## Values of minimum optical phonon frequency and band gap for a set of crystals that contain phosphorus

Below are the minimum optical phonon frequency and band gap of 7 crystals that contain phosphorus. None of these numbers comes from experiment. They were all calculated in VASP at the SG4 level.

```
crystal             min. optical phonon at Γ (cm⁻¹)  band gap (eV)
AlP (P6_3/mmc)                               -228.7          0.000
AlTlAsP (R3m)                                  45.8          0.208
Ga3CuP2Te2 (P-4m2)                             46.7          0.294
Ga3CuP2Se2 (P-4m2)                             50.9          0.504
Ga3CuP2S2 (P-4m2)                              67.0          0.754
Al4GaAs3P2 (I-4m2)                             69.7          1.264
Ga3InP4 (P-43m)                                76.0          1.220
```

Which crystal has the largest band gap? It is Al4GaAs3P2, at 1.264 eV. The smallest belongs to AlP, at 0.000 eV. Now compare band gap and minimum optical phonon frequency. Crystals with a larger band gap mostly have a higher minimum optical phonon frequency as well. This is a tendency, not a strict rule. Not every pair follows the trend. For Al4GaAs3P2 the band gap is 1.264 eV and the minimum optical phonon frequency is 69.7 cm⁻¹. For Ga3InP4 they are 1.220 eV and 76.0 cm⁻¹. So Al4GaAs3P2 has the larger band gap, but its minimum optical phonon frequency is lower. Here is a simple series: Ga3CuP2S2 0.754 eV, Ga3CuP2Se2 0.504 eV, Ga3CuP2Te2 0.294 eV. Going down the group, the band gap decreases every time. A word on signs. The table lists imaginary phonon frequencies as negative values. Any such value tells us that this form of the structure is not stable. Calculations of this kind do not tell us whether all of these crystals can be made. Some exist only on paper.